I calculated the density, band gap and volume per atom of 18 crystals of space group R3 with PBE in VASP, and the table below lists the results. The mean atomic mass is not a result of the calculations. It follows directly from the formula.

```json
[
  {"crystal": "La3ScO6", "density (g/cm³)": 5.795, "band gap (eV)": 4.03, "volume per atom (Å³)": 16.0, "mean atomic mass (u)": 55.8},
  {"crystal": "Na3LiNb4O12", "density (g/cm³)": 4.142, "band gap (eV)": 4.01, "volume per atom (Å³)": 12.8, "mean atomic mass (u)": 32.0},
  {"crystal": "La5YO9", "density (g/cm³)": 6.363, "band gap (eV)": 3.94, "volume per atom (Å³)": 16.1, "mean atomic mass (u)": 61.8},
  {"crystal": "Lu4Al3GaO12", "density (g/cm³)": 7.652, "band gap (eV)": 3.83, "volume per atom (Å³)": 11.3, "mean atomic mass (u)": 52.1},
  {"crystal": "Sc3InO6", "density (g/cm³)": 4.670, "band gap (eV)": 3.82, "volume per atom (Å³)": 12.3, "mean atomic mass (u)": 34.6},
  {"crystal": "Na3GdBr6", "density (g/cm³)": 3.610, "band gap (eV)": 2.21, "volume per atom (Å³)": 32.5, "mean atomic mass (u)": 70.6},
  {"crystal": "TiAg2WO6", "density (g/cm³)": 7.502, "band gap (eV)": 1.77, "volume per atom (Å³)": 12.0, "mean atomic mass (u)": 54.3},
  {"crystal": "TiSi5C6", "density (g/cm³)": 3.296, "band gap (eV)": 1.67, "volume per atom (Å³)": 10.9, "mean atomic mass (u)": 21.7},
  {"crystal": "NiAuSn2", "density (g/cm³)": 9.989, "band gap (eV)": 0.00, "volume per atom (Å³)": 20.5, "mean atomic mass (u)": 123.3},
  {"crystal": "AlGaIn2Se6", "density (g/cm³)": 5.507, "band gap (eV)": 0.00, "volume per atom (Å³)": 24.1, "mean atomic mass (u)": 80.0},
  {"crystal": "Pt3TeO6", "density (g/cm³)": 9.841, "band gap (eV)": 0.00, "volume per atom (Å³)": 13.6, "mean atomic mass (u)": 80.9},
  {"crystal": "Ru4GeSn3", "density (g/cm³)": 10.239, "band gap (eV)": 0.00, "volume per atom (Å³)": 16.9, "mean atomic mass (u)": 104.1},
  {"crystal": "InCuGeSnO6", "density (g/cm³)": 6.420, "band gap (eV)": 0.00, "volume per atom (Å³)": 12.0, "mean atomic mass (u)": 46.6},
  {"crystal": "Co3NiSi4", "density (g/cm³)": 6.572, "band gap (eV)": 0.00, "volume per atom (Å³)": 11.0, "mean atomic mass (u)": 43.5},
  {"crystal": "InCuSn2O6", "density (g/cm³)": 6.558, "band gap (eV)": 0.00, "volume per atom (Å³)": 13.0, "mean atomic mass (u)": 51.2},
  {"crystal": "InCuGe2O6", "density (g/cm³)": 6.183, "band gap (eV)": 0.00, "volume per atom (Å³)": 11.3, "mean atomic mass (u)": 42.0},
  {"crystal": "ZnCuGe2O6", "density (g/cm³)": 6.169, "band gap (eV)": 0.00, "volume per atom (Å³)": 10.0, "mean atomic mass (u)": 37.0},
  {"crystal": "CuAuSn2", "density (g/cm³)": 9.552, "band gap (eV)": 0.00, "volume per atom (Å³)": 21.6, "mean atomic mass (u)": 124.5}
]
```

In this set the volume per atom is smallest for ZnCuGe2O6 (10.0 Å³) and largest for Na3GdBr6 (32.5 Å³). Crystals with a larger volume per atom mostly have a higher mean atomic mass as well, though not without exceptions. Compare Na3LiNb4O12 with Lu4Al3GaO12: the first has the larger volume per atom (12.8 Å³ against 11.3 Å³) and still the lower mean atomic mass (32.0 u against 52.1 u). I see the same kind of exception for Sc3InO6 and Co3NiSi4. With 12.3 Å³, Sc3InO6 has a larger volume per atom than Co3NiSi4 with 11.0 Å³, but its mean atomic mass of 34.6 u is lower than the 43.5 u of Co3NiSi4. For the 11 entries that contain oxygen, the mean volume per atom comes to 12.8 Å³, compared with 19.6 Å³ for all others.